Computed work function and density of states near the Fermi level of selected films with (100) faces

Here we collect calculated work function and density of states near the Fermi level for 10 films with (100) faces. The calculations used WC and were run in SIESTA 5.4.2. All structures used here were first relaxed with PBE.

| crystal | crystal structure | film | work function (eV) | DOS within 0.2 eV of the Fermi level (states/eV per atom) |
|---|---|---|---|---|
| Pd3Pt2(100) | C2/m | 12.1 Å | 5.207 | 2.0 |
| Pt2SiGe(100) | Pmma | 7.5 Å | 5.015 | 0.3 |
| GeAs(100) | I4mm | 5.6 Å | 4.802 | 0.5 |
| Nb2AsP(100) | Imm2 | 5.1 Å | 4.312 | 0.8 |
| VNi3(100) | I4/mmm | 5.3 Å | 4.281 | 1.5 |
| ZrGa3(100) | I4/mmm | 6.0 Å | 4.094 | 0.4 |
| TiNbO4(100) | I-4m2 | 7.8 Å | 3.884 | 0.2 |
| TaNbN2(100) | Imm2 | 5.9 Å | 3.856 | 0.6 |
| LaPd2As2(100) | I4/mmm | 8.7 Å | 3.852 | 0.5 |
| NbGa3(100) | I4/mmm | 3.8 Å | 3.825 | 0.8 |

The density of states near the Fermi level is highest for Pd3Pt2(100) (2.0 states/eV per atom) and lowest for TiNbO4(100) (0.2 states/eV per atom). Knowing the work function of a crystal in this table tells you little about its density of states near the Fermi level.